This table collects the density and formation energy of 12 crystals that contain tantalum. The values come from MACE-MPA-0+D3(BJ) calculations carried out in MACE.

```
crystal              density (g/cm³)  formation energy (eV/atom)
Ba2LaTaO6 (R-3)                 7.03                       -3.33
Ta2O5 (Cmmm)                    7.46                       -3.02
NaTaO3 (P4/mbm)                 6.95                       -2.86
Ba2TaBiO6 (Fm-3m)               7.79                       -2.76
KLiTaNbO6 (R3)                  5.53                       -2.72
CsLiTa2O6 (Amm2)                7.40                       -2.71
RbLiTaNbO6 (R3m)                5.84                       -2.67
Ba6Na2TaBiO12 (R-3)             6.39                       -2.62
SrTaSbO6 (F-43m)                6.51                       -2.58
TaNbP2O8 (Immm)                 6.42                       -2.06
TaNbP2 (Pc)                     9.26                       -1.02
Ta2As3P (Cm)                    9.95                       -0.56
```

Sorting by density gives no consistent order in formation energy. Of all entries, Ta2As3P has the highest formation energy, at -0.56 eV/atom. Ba2LaTaO6 has the lowest, at -3.33 eV/atom. For the 3 entries that contain phosphorus, the mean formation energy comes to -1.21 eV/atom. For the rest it is -2.81 eV/atom. Not all of these crystals need be attainable in practice. Calculations of this type cannot decide that, and some exist only on paper.